Calculated values: distance to the site's neighbours and change in volume per atom of point defects in crystals that contain selenium

The table lists the calculated distance to the site's neighbours and change in volume per atom of 8 point defects in crystals that contain selenium, obtained with PET-OMat-S in UPET 0.3.1.

| crystal | crystal structure | defect | mean distance to neighbours (Å) | change in volume (%) |
|---|---|---|---|---|
| Zn3HgSe2S2 | Amm2 | 25% Sb | 2.5934 | 4.880 |
| FeTeSe | Pmn2_1 | 25% Mn | 2.4807 | 0.761 |
| BeCdHgSe3 | P3m1 | Au-doped, cell of 24 atoms | 2.5891 | -1.575 |
| Cd5Se4S | R3m | 6.67% Al | 2.4242 | -0.889 |
| Cd3SeS2 | P3m1 | 25% As | 2.6761 | -0.117 |
| Cd2HgTe2Se | P3m1 | 12.5% As | 2.6026 | -1.986 |
| Cd2SeS | R3m | 25% As, +0.5% biaxial strain in the (0001) plane | 2.6066 | 0.675 |
| GeSnSe4 | I-4 | In-doped, cell of 30 atoms | 2.6339 | -0.527 |

Of all entries, Zn3HgSe2S2 with 25% Sb has the largest change in volume per atom and Cd2HgTe2Se with 12.5% As the smallest change in volume per atom, with 4.880 % and -1.986 %. Across the table, the distance to the site's neighbours gives no clear indication of the change in volume per atom.